**Crystals that contain germanium: minimum direct gaps**

Below are 7 crystals that contain germanium. The columns give their minimum direct gaps. These values come from PBE+D3 calculations in ABINIT 10.8.3. A separate relaxation with PBEsol gave the crystal structures. Mean atomic mass is taken from the formula. It is not part of the computed results.

```
crystal     structure  minimum direct gap (eV)  mean atomic mass (u)
Ba3Ge2       P4_32_12                    0.449                111.45
GeO2           P3_221                    3.502                 34.88
ZnGeN2         P2_1/c                    1.631                 41.51
KLi3GeO4          P-1                    3.711                 21.84
Si2Ge3SnN8         Pm                    2.230                 36.06
ZnGeN2         Pna2_1                    1.826                 41.51
GeO2             Ima2                    3.815                 34.88
```

The minimum direct gap mostly falls as the mean atomic mass grows. A few crystals may break this pattern. GeO2 (Ima2) and KLi3GeO4 go against this tendency. GeO2 (Ima2) has the higher mean atomic mass, 34.88 u against 21.84 u. Yet its minimum direct gap is larger, 3.815 eV against 3.711 eV. Consider the 3 crystals that contain oxygen. On average their minimum direct gap is 3.676 eV. The other crystals average 1.534 eV. The minimum direct gap ranges from 0.449 eV to 3.815 eV. The low end is Ba3Ge2. The high end is GeO2 (Ima2).